Overview of the density and minimum direct gap of crystals that contain molybdenum

For 9 crystals that contain molybdenum, I calculated the density and minimum direct gap with PBEsol as implemented in the unnamed plane-wave code. The results are collected in the following table.

```
crystal	structure	density (g/cm³)	minimum direct gap (eV)
K2TiMoO6	Amm2	4.23	1.327
HfMoO5	I4mm	4.41	0.959
MgMoO4	I4_1/a	4.71	2.392
Ba3SrMo4O16	P1	4.97	3.951
WMo2TeO12	P4	5.46	0.696
WMoO6	Amm2	5.58	1.399
ZnMoO4	I4_1/a	5.64	1.794
WMoO6	Pmma	5.71	0.215
Sr2ZnMoO6	I4/m	5.87	2.441
```

The minimum direct gap ranges from 0.215 eV for WMoO6 (Pmma) to 3.951 eV for Ba3SrMo4O16. In this table I see no clear relation between the density and the minimum direct gap.